Calculations with r2SCAN in VASP supplied the density and volume per atom shown below for 12 crystals of three elements.

| crystal | structure | density (g/cm³) | volume per atom (Å³) |
|---|---|---|---|
| Al2Ni3Cu3 | R-3m | 7.6 | 11.498 |
| Mn3GaCo4 | Cmmm | 8.5 | 11.544 |
| MgZn5O6 | C222 | 5.2 | 11.855 |
| NbCrN2 | P3m1 | 6.0 | 11.936 |
| Ta2Si3C5 | R3m | 6.8 | 12.293 |
| Ga3InN4 | P6_3mc | 6.4 | 12.395 |
| Ti3TaMn4 | Pmmm | 8.5 | 13.331 |
| AlCuPt | Imma | 11.8 | 13.393 |
| TaIr2Mo5 | P-4m2 | 13.9 | 15.662 |
| NaAgSe | P4/mmm | 4.9 | 23.474 |
| Mg2SeS | F-43m | 2.7 | 24.327 |
| InAlSb2 | C222 | 6.3 | 25.559 |

No consistent connection between the volume per atom and the density can be seen among these crystals. The density of a crystal equals its mean atomic mass over its volume per atom. Taking the mass in u and the volume in Å³, the result is converted to g/cm³ by multiplying by 1.6605. The volume per atom ranges from 11.498 Å³ for Al2Ni3Cu3 to 25.559 Å³ for InAlSb2.